This table gives calculated values of the shear modulus and elastic constant C11 for 11 crystals of space group P6/mmm. All values come from MACE-MPA-0 calculations run in MACE 0.3.16.

| crystal | shear modulus (GPa) | C11 (GPa) |
|---|---|---|
| LaAg3Si2 | 17.82 | 96.0 |
| In2Ni3Sb | 43.83 | 163.6 |
| CaZn10Cd | 18.19 | 72.5 |
| GdRu3Si2 | 61.36 | 244.7 |
| HfCo6Si6 | 108.50 | 338.7 |
| LaEuAl6Ru4 | 41.31 | 139.6 |
| KMg9Co2 | 12.25 | 47.6 |
| ZrFe6Si6 | 100.35 | 305.5 |
| ScPt5 | 58.53 | 275.6 |
| MnIrGe2 | 68.25 | 253.0 |
| HfCo3P2 | 103.57 | 372.4 |

As a tendency, a crystal with a higher shear modulus also has a higher elastic constant C11. One exception is CaZn10Cd, whose shear modulus of 18.19 GPa is higher than the 17.82 GPa of LaAg3Si2, whilst its elastic constant C11, 72.5 GPa, is lower than 96.0 GPa. The elastic constant C11 ranges from 47.6 GPa for KMg9Co2 to 372.4 GPa for HfCo3P2.